Results on Young's modulus, lattice parameter a and lattice parameter b for crystals of space group Pmm2 that contain gold

For 7 crystals of space group Pmm2 that contain gold, Young's modulus, lattice parameter a and lattice parameter b were calculated with LAMMPS at the EAM level, and the results are collected below. Mean atomic masses were taken from the formulas, not from the calculations.

| crystal | mean atomic mass (u) | Young's modulus (GPa) | a (Å) | b (Å) |
|---|---|---|---|---|
| FeCo2Ni4Au | 75.68 | 151 | 3.6362 | 3.6404 |
| Fe2Ni2AuPt3 | 126.41 | 143 | 3.7410 | 3.7837 |
| FeCoAu | 103.92 | 120 | 2.6861 | 3.6604 |
| AgAuPd2 | 129.42 | 110 | 2.7929 | 4.6261 |
| Ni2AgAu | 105.56 | 101 | 2.7400 | 4.3442 |
| Cu4AuPd3 | 96.30 | 101 | 3.8131 | 5.3700 |
| Ag7Au | 119.01 | 86 | 2.8665 | 4.7756 |

The highest Young's modulus in the table belongs to FeCo2Ni4Au, at 151 GPa, and the lowest to Ag7Au, at 86 GPa. Where the lattice parameter b is larger, the Young's modulus is usually lower.

For Fe2Ni2AuPt3 and FeCoAu, things go the other way: Fe2Ni2AuPt3 leads in lattice parameter b with 3.7837 Å against 3.6604 Å, but its Young's modulus is higher, at 143 GPa compared with 120 GPa. The 3 crystals that contain iron have a mean Young's modulus of 138 GPa, and the others one of 100 GPa. For FeCo2Ni4Au and FeCoAu, the lattice parameter b is about the same (3.6404 Å, 3.6604 Å), while the Young's modulus differs clearly (151 GPa, 120 GPa).